Calculations with r2SCAN, run in VASP, gave the minimum direct gap and mean nearest-neighbour distance of 13 films that contain gallium, which are listed in the table.

\begin{tabular}{lrrrr}
\hline
crystal & crystal structure & film & minimum direct gap (eV) & mean nearest-neighbour distance (Å) \\
\hline
AlGa2As2P(010) & Imm2 & 7.9 Å & 1.77 & 2.39 \\
Al5GaSb6(010) & Cm & 6.6 Å & 0.46 & 2.67 \\
GaTlSe2(100) & I4/mcm & 8.0 Å & 1.33 & 2.63 \\
Ga3As2P(010) & Imm2 & 5.9 Å & 1.08 & 2.39 \\
GaInSb2(11-20) & R3m & 4.5 Å & 1.56 & 2.66 \\
GaCuS2(110) & I-42d & 3.8 Å & 2.66 & 2.21 \\
AgGaS2(110) & I-42d & 6.0 Å & 2.36 & 2.28 \\
GaInAs2(11-20) & R3m & 8.3 Å & 1.35 & 2.49 \\
GaAs(110) & zinc blende & 6.1 Å & 1.15 & 2.44 \\
Ga2AsN(11-20) & P3m1 & 7.1 Å & 0.88 & 2.03 \\
Ga2PN(11-20) & R3m & 5.3 Å & 1.09 & 2.01 \\
Al2GaInSb2P2(010) & Cm & 8.3 Å & 1.36 & 2.45 \\
AlGaS3(010) & Cc & 9.6 Å & 2.47 & 2.23 \\
\hline
\end{tabular}

No clear connection between the mean nearest-neighbour distance and the minimum direct gap was found in this set. Although their mean nearest-neighbour distance was almost equal, at 2.67 Å for Al5GaSb6(010) and 2.66 Å for GaInSb2(11-20), the minimum direct gap differed clearly, with 0.46 eV for Al5GaSb6(010) and 1.56 eV for GaInSb2(11-20). The mean nearest-neighbour distance ranged from 2.01 Å for Ga2PN(11-20) to 2.67 Å for Al5GaSb6(010), so these two crystals had the smallest and the largest mean nearest-neighbour distance in the set.